### Gap between filled and empty levels and maximum shift of a host atom for point defects in crystals that contain cadmium

For 13 point defects in crystals that contain cadmium we calculated the gap between filled and empty levels and maximum shift of a host atom with PBEsol in VASP. The values are set out in the following table.

\begin{tabular}{lrrrr}
\hline
crystal & crystal structure & defect & gap between filled and empty levels (eV) & max. shift of a host atom (Å) \\
\hline
Cd4Te3Se & P-43m & Cd vacancy, cell of 31 atoms & 0.00 & 0.33 \\
Cd4Te2SeS & Pm & Te-on-S antisite, cell of 32 atoms & 0.22 & 0.23 \\
ZnCd3Se2S2 & P3m1 & Se vacancy (next to 4 Cd), cell of 31 atoms & 0.95 & 0.59 \\
MgZn2CdO4 & P3m1 & O vacancy (next to 3 Mg and 1 Zn), cell of 31 atoms & 0.49 & 0.29 \\
Mg3CdTe3Se & Pmm2 & Mg vacancy (next to 4 Te), cell of 31 atoms & 0.00 & 0.36 \\
Sr5CdO6 & Pmmm & Li interstitial, cell of 25 atoms & 0.00 & 0.47 \\
MgCd5Se3S3 & Pm & Se interstitial, cell of 25 atoms & 0.55 & 1.35 \\
ZnIn4CdO8 & F-43m & In interstitial, cell of 29 atoms & 0.00 & 1.71 \\
ZnCd2HgS4 & P3m1 & S vacancy (next to 1 Cd and 3 Hg), cell of 31 atoms & 0.84 & 0.57 \\
CdHg5Te6 & P31m & Hg-on-Te antisite (site 2 of 3), cell of 36 atoms & 0.00 & 0.28 \\
CdSe & zinc blende & Cd interstitial, cell of 33 atoms & 0.51 & 0.21 \\
Zn2CdSeS2 & Imm2 & Cd-on-Zn antisite (next to 4 S), cell of 30 atoms & 1.16 & 0.18 \\
ZnCd5Te3Se3 & Cm & Se vacancy (site 2 of 3), cell of 35 atoms & 0.79 & 0.83 \\
\hline
\end{tabular}

For maximum shift of a host atom, the extremes are the In interstitial in ZnIn4CdO8 at 1.71 Å and the Cd-on-Zn antisite in Zn2CdSeS2 at 0.18 Å, the former being the largest and the latter the smallest in the table. For this set of crystals, knowing the gap between filled and empty levels gives little guide to the maximum shift of a host atom.